Defect formation energy and gap between filled and empty levels across point defects in crystals that contain nitrogen

For 15 point defects in crystals that contain nitrogen I calculated the defect formation energy and gap between filled and empty levels with r2SCAN, using VASP 6.6.1, and collected the results in the table below.

| crystal | crystal structure | defect | defect formation energy (eV) | gap between filled and empty levels (eV) |
|---|---|---|---|---|
| BN | zinc blende | F interstitial, cell of 55 atoms | 9.965 | 1.84 |
| MgSiN2 | Pna2_1 | Si interstitial, cell of 33 atoms | 8.736 | 1.83 |
| ZnSnN2 | R3m | Zn vacancy, cell of 27 atoms | 4.621 | 0.00 |
| Li2PNO2 | Cmc2_1 | N interstitial, cell of 49 atoms | 4.328 | 1.54 |
| Ta3NbN4O4 | Cm | N vacancy (next to 2 Ta), cell of 35 atoms | 3.926 | 0.00 |
| Al2Ga4P5N | C2 | Ga interstitial, cell of 37 atoms | 3.594 | 0.00 |
| SiGe5N8 | Pm | N vacancy (site 5 of 8), cell of 27 atoms | 2.999 | 0.00 |
| AlN | wurtzite | H interstitial, cell of 49 atoms | 2.975 | 1.70 |
| NaNO3 | R-3c | N vacancy, cell of 29 atoms | 2.888 | 1.82 |
| Si3N4 | P6_3/m | Li interstitial, cell of 43 atoms | 2.575 | 0.00 |
| SiGe2Sn3N8 | Pm | Sn-on-Ge antisite (site 2 of 2), cell of 28 atoms | 1.312 | 1.39 |
| B2PN | R3m | B-on-P antisite, cell of 28 atoms | 0.978 | 0.00 |
| ScAlIn3N5 | R3m | O interstitial, cell of 31 atoms | −0.952 | 0.91 |
| ScAl2N3 | Immm | Sc-on-Al antisite, cell of 30 atoms | −1.008 | 1.55 |
| Ge2SiN4 | Cc | Si-on-Ge antisite (site 2 of 2), cell of 28 atoms | −2.644 | 3.17 |

The gap between filled and empty levels hardly separates the N interstitial in Li2PNO2 (1.54 eV) from the Sc-on-Al antisite in ScAl2N3 (1.55 eV), but the defect formation energy does: 4.328 eV for the first and −1.008 eV for the second. For these crystals, knowing the gap between filled and empty levels doesn't tell you much about the defect formation energy.

These are neutral defects, with energies given for exchange of atoms with the pure elements.